# Calculated band gap, mean nearest-neighbour distance and density of crystals that contain titanium

For 10 crystals that contain titanium, the table gives the band gap, mean nearest-neighbour distance and density as calculated with LDA+U in SIESTA. The mean atomic mass requires no calculation of the crystal. It follows from the formula alone.

```
crystal	band gap (eV)	mean nearest-neighbour distance (Å)	mean atomic mass (u)	density (g/cm³)
CaTiPb2O6 (P4mm)	0.9	2.076	59.8	7.4
BaSrHfTiO6 (I-4)	2.8	2.119	54.7	7.1
Ba2ZrTiO6 (P4/mmm)	2.1	2.163	51.0	6.3
SrTi2SnO6 (P4/mmm)	1.8	2.101	39.8	5.6
HfTi3O8 (Immm)	2.3	1.959	37.5	5.8
TiMn2SnO6 (R3)	1.8	2.000	37.2	5.6
Ca2TiSnO6 (Amm2)	2.7	2.003	34.3	4.7
TiGeO4 (P6_3mc)	4.3	1.747	30.7	2.2
TiO2 (fluorite)	1.7	2.074	26.6	4.8
TiO2 (rutile)	2.1	1.950	26.6	4.3
```

Crystals with a higher density tend to have a higher mean atomic mass as well, though not without exception. TiO2 (fluorite) and TiGeO4 go against this tendency: TiO2 (fluorite) has the higher density of the two (4.8 g/cm³ against 2.2 g/cm³), yet its mean atomic mass, 26.6 u, is lower than that of TiGeO4, 30.7 u. Since density is mean atomic mass over volume per atom, TiGeO4 can fall below TiO2 (fluorite) in density despite its heavier atoms. Its atoms occupy more room, at 22.73 Å³ compared with 9.16 Å³.